Crystals that contain nitrogen compared by shear modulus, elastic constant C11 and elastic constant C44

Given: the shear modulus, elastic constant C11 and elastic constant C44 of 12 crystals that contain nitrogen, as calculated with PBEsol in the unnamed plane-wave code.

| crystal | shear modulus (GPa) | C11 (GPa) | C44 (GPa) |
|---|---|---|---|
| WMoN2 (R3) | 248.1 | 642.2 | 304 |
| ZrTi4N5 (I4/m) | 180.1 | 572.9 | 152 |
| YTaN2 (P6_3/mmc) | 175.5 | 481.2 | 183 |
| ZrNb2WN4 (P3m1) | 172.9 | 571.7 | 165 |
| Sc5AlN6 (P-3m1) | 159.1 | 437.4 | 153 |
| Y2Sc5GaN8 (P4/mmm) | 136.6 | 363.4 | 140 |
| VWN (R3m) | 99.8 | 459.3 | 85 |
| V2InN (P6_3/mmc) | 92.1 | 282.7 | 103 |
| GaAlN2 (R3m) | 83.1 | 313.1 | 44 |
| ZrCuN2 (P3m1) | 70.9 | 334.6 | 45 |
| SnN3 (R-3m) | 51.0 | 192.1 | 50 |
| ScIn5N6 (P31m) | 50.4 | 212.2 | 47 |

The elastic constant C11 ranges from 192.1 GPa for SnN3 to 642.2 GPa for WMoN2. Crystals with a higher elastic constant C11 mostly have a higher shear modulus.

An exception: ZrCuN2 has a higher elastic constant C11 than V2InN (334.6 GPa against 282.7 GPa), and still its shear modulus of 70.9 GPa is lower than that of V2InN, 92.1 GPa. Those that contain tungsten, 3 in all, average 557.7 GPa in elastic constant C11. The remaining crystals average 354.4 GPa.